**Formation energy, Fermi velocity and elastic constant C44 for a set of crystals that contain mercury**

The following table gives the calculated formation energy, Fermi velocity and elastic constant C44 for each of 6 crystals that contain mercury. All values were obtained with PBEsol in Quantum ESPRESSO.

```
crystal,formation energy (eV/atom),mean Fermi velocity (×10⁵ m/s),C44 (GPa)
Hf2Hg (I4/mmm),-0.20,3.642,99.9
NiCu2Hg (P4/mmm),0.08,5.802,76.8
TaHg3 (Cu3Au type),0.30,6.359,60.9
LaHg2 (P6/mmm),-0.59,5.594,25.3
Hg2SeS (P4/mmm),-0.07,6.223,21.7
HgTe (rock salt),-0.06,8.967,16.0
```

In most cases, the crystals whose Fermi velocity is higher are those whose elastic constant C44 is lower. One exception is NiCu2Hg. Its Fermi velocity of 5.802 ×10⁵ m/s exceeds the 5.594 ×10⁵ m/s of LaHg2, while its elastic constant C44, at 76.8 GPa, is higher than that of LaHg2, at 25.3 GPa.